The values in the following table are the mean nearest-neighbour distance and density of 19 crystals that contain boron. I obtained them from r2SCAN calculations carried out in VASP.

| crystal | mean nearest-neighbour distance (Å) | density (g/cm³) |
|---|---|---|
| Al3BN4 (Cm) | 1.72 | 3.33 |
| LaFe3B4O12 (R32) | 1.52 | 4.38 |
| AlB3P2N2 (Cm) | 1.75 | 3.07 |
| LaYRu6B4 (P6/mmm) | 2.33 | 9.09 |
| B3AsPN (Cm) | 1.76 | 4.05 |
| V2W2B3C (Cm) | 2.03 | 11.20 |
| Ru4GeB (P4mm) | 2.26 | 10.27 |
| InB3Sb2P2 (R3m) | 2.13 | 5.15 |
| W2Mo2BP (P2_1) | 2.28 | 11.85 |
| YNi4B (P6/mmm) | 2.24 | 7.61 |
| Sc2PbB2S7 (R32) | 2.04 | 2.52 |
| Nb3B2 (P4/mbm) | 2.23 | 7.87 |
| TlBS3 (P2_1/c) | 2.17 | 4.71 |
| KBe2BCl2O3 (R32) | 1.78 | 2.10 |
| YSc2BN4 (Pmmm) | 2.09 | 4.63 |
| Y3In2BN6 (P4mm) | 1.99 | 6.16 |
| Al5BP3N3 (Cm) | 1.95 | 2.79 |
| Ga5BAs2N4 (P3m1) | 1.94 | 5.80 |
| InBSbAs (Pm) | 2.36 | 5.83 |

I see a general tendency for the mean nearest-neighbour distance to be larger in crystals whose density is higher. Compare V2W2B3C and InBSbAs. Although the density of V2W2B3C (11.20 g/cm³) is higher than that of InBSbAs (5.83 g/cm³), the mean nearest-neighbour distance of V2W2B3C (2.03 Å) is smaller than that of InBSbAs (2.36 Å). The mean nearest-neighbour distance ranges from 1.52 Å for LaFe3B4O12 to 2.36 Å for InBSbAs. A near match in density (5.80 g/cm³ for Ga5BAs2N4, 5.83 g/cm³ for InBSbAs) does not bring a match in mean nearest-neighbour distance, which is 1.94 Å and 2.36 Å respectively.